# Data on crystals of space group Imm2: maximum zone-centre phonon frequency without LO shift and volume per atom

For 10 crystals of space group Imm2, the maximum zone-centre phonon frequency without LO shift and volume per atom were calculated with MACE-MPA-0 using MACE, and the results are given below.

| crystal | max. phonon at Γ, no LO shift (cm⁻¹) | volume per atom (Å³) |
|---|---|---|
| HfPtSe2S2 | 326.9 | 22.944 |
| HfTiMoO6 | 629.1 | 10.421 |
| AlGa4Sb5 | 284.0 | 29.822 |
| SiGeSn2S8 | 361.5 | 21.959 |
| LaSmPt2Rh2 | 213.3 | 19.389 |
| Ga2WB2 | 684.4 | 12.542 |
| LuYIn2O6 | 605.9 | 13.656 |
| ZnCu3O4 | 460.3 | 11.217 |
| AlGa2In2N5 | 686.7 | 12.958 |
| MgCd4Te5 | 224.9 | 36.391 |

At 686.7 cm⁻¹, the maximum zone-centre phonon frequency without LO shift of AlGa2In2N5 is the highest in the table. The lowest is that of LaSmPt2Rh2, at 213.3 cm⁻¹. Where the maximum zone-centre phonon frequency without LO shift is higher, the volume per atom is mostly smaller. HfPtSe2S2 departs from this pattern relative to LaSmPt2Rh2. Its maximum zone-centre phonon frequency without LO shift is higher, 326.9 cm⁻¹ against 213.3 cm⁻¹, while its volume per atom is larger, 22.944 Å³ against 19.389 Å³. AlGa2In2N5 compared with HfTiMoO6 gives a second exception. Its maximum zone-centre phonon frequency without LO shift is higher (686.7 cm⁻¹ against 629.1 cm⁻¹), and its volume per atom is nevertheless larger (12.958 Å³ against 10.421 Å³).